The table below lists the change in volume per atom and density of states near the Fermi level of 7 point defects in crystals that contain germanium, all calculated with PBE in the unnamed plane-wave code.

| crystal | crystal structure | defect | change in volume (%) | DOS within 0.4 eV of the Fermi level (states/eV per atom) |
|---|---|---|---|---|
| SrGe2PbO6 | P4/mmm | Na-doped, cell of 40 atoms | -0.863 | 0.13 |
| WSiGe | Cm | Al-doped, cell of 45 atoms | -0.147 | 0.22 |
| MoSiGe | Pmn2_1 | 12.5% Al | -0.078 | 0.19 |
| Ti3WSi3Ge | Pm | 8.33% Al | 0.207 | 0.59 |
| Ti9WGe6 | Amm2 | Sb-doped, cell of 32 atoms | 1.449 | 0.83 |
| Co2Ni2SiGe | Pm | 12.5% Pt | 2.383 | 0.73 |
| CoNiSi3Ge | R3m | Al-doped, cell of 24 atoms | 3.976 | 0.33 |

On the whole, crystals with a higher density of states near the Fermi level also have a larger change in volume per atom. The tendency is not without exceptions. It does not hold for Sb-doped Ti9WGe6 against Al-doped CoNiSi3Ge: density of states near the Fermi level 0.83 states/eV per atom against 0.33 states/eV per atom, but change in volume per atom 1.449 % against 3.976 %, so the change in volume per atom of Sb-doped Ti9WGe6 is smaller. For change in volume per atom, the extremes are Al-doped CoNiSi3Ge at 3.976 % and Na-doped SrGe2PbO6 at -0.863 %, the former being the largest and the latter the smallest in the set.